Band gaps of crystals of space group R-3m

Calculations with HSE06@PBE in GPAW give the band gaps for the 13 crystals of space group R-3m in the table below. The atomic positions and cell shapes come from an earlier relaxation with PBEsol. Note the difference in origin: the mean atomic mass follows from the formula, while the other values were calculated.

| crystal | band gap (eV) | mean atomic mass (u) |
|---|---|---|
| Cs4ZrHfI12 | 3.0 | 129.1 |
| BaHgSe2 | 2.8 | 124.0 |
| LuTeF | 1.0 | 107.2 |
| CdSnS2 | 0.7 | 73.8 |
| Ba2HN | 2.0 | 72.4 |
| RbLaO2 | 4.9 | 64.1 |
| NaTaN2 | 2.3 | 58.0 |
| KLaO2 | 5.4 | 52.5 |
| NaLaO2 | 5.5 | 48.5 |
| K2CdSe2O6 | 5.5 | 40.4 |
| Zn2Al3InO8 | 4.5 | 32.5 |
| K2CaC2O6 | 6.5 | 21.7 |
| Al3GaH12 | 3.1 | 10.2 |

The mean atomic mass and the band gap tend to move in opposite directions: crystals with a higher mean atomic mass usually have a smaller band gap. NaLaO2 and Al3GaH12 go against this. Although NaLaO2 has the higher mean atomic mass of the two (48.5 u and 10.2 u), its band gap of 5.5 eV is larger than the 3.1 eV of Al3GaH12. A clear trend appears in NaLaO2 5.5 eV, KLaO2 5.4 eV, RbLaO2 4.9 eV: as one element moves down its group, the band gap goes down at each step. If we take the 6 crystals that contain oxygen, their band gap averages 5.4 eV. For the rest of the table the average is 2.1 eV. The band gap ranges from 0.7 eV for CdSnS2 up to 6.5 eV for K2CaC2O6.